### Computed maximum zone-centre phonon frequency without LO shift and density for crystals that contain iodine

This table lists the maximum zone-centre phonon frequency without LO shift and density of 13 crystals that contain iodine, calculated with PBEsol in GPAW 26.7.0.

<table>
<tr><th>crystal</th><th>max. phonon at Γ, no LO shift (cm⁻¹)</th><th>density (g/cm³)</th></tr>
<tr><td>CuAuI2 (R3m)</td><td>150.62</td><td>7.2</td></tr>
<tr><td>Na2AgI3 (P-3m1)</td><td>177.84</td><td>4.8</td></tr>
<tr><td>CsCdI3 (cubic perovskite)</td><td>114.00</td><td>5.1</td></tr>
<tr><td>AuI (wurtzite)</td><td>128.13</td><td>8.1</td></tr>
<tr><td>CsRbGeI6 (F-43m)</td><td>162.71</td><td>4.9</td></tr>
<tr><td>NaAsPI (P4mm)</td><td>507.79</td><td>3.7</td></tr>
<tr><td>Cd2AsI (R3m)</td><td>207.43</td><td>5.4</td></tr>
<tr><td>CaCdAsI (P-6m2)</td><td>230.57</td><td>4.4</td></tr>
<tr><td>Ag2ICl (P3m1)</td><td>188.62</td><td>5.3</td></tr>
<tr><td>Au2IBr (R3m)</td><td>150.09</td><td>8.0</td></tr>
<tr><td>LiI (wurtzite)</td><td>309.09</td><td>3.5</td></tr>
<tr><td>ScSnSe2I (I-4m2)</td><td>250.24</td><td>4.6</td></tr>
<tr><td>CuI (wurtzite)</td><td>154.22</td><td>5.9</td></tr>
</table>

Crystals with a higher maximum zone-centre phonon frequency without LO shift tend to have a lower density. CuAuI2 and CsCdI3 go against the trend. With 150.62 cm⁻¹ against 114.00 cm⁻¹, CuAuI2 has the higher maximum zone-centre phonon frequency without LO shift, yet its density of 7.2 g/cm³ is higher than the 5.1 g/cm³ of CsCdI3. Cd2AsI breaks the pattern too when set against CsRbGeI6. Its maximum zone-centre phonon frequency without LO shift is higher (207.43 cm⁻¹ compared with 162.71 cm⁻¹), but the density of Cd2AsI (5.4 g/cm³) is higher than that of CsRbGeI6 (4.9 g/cm³).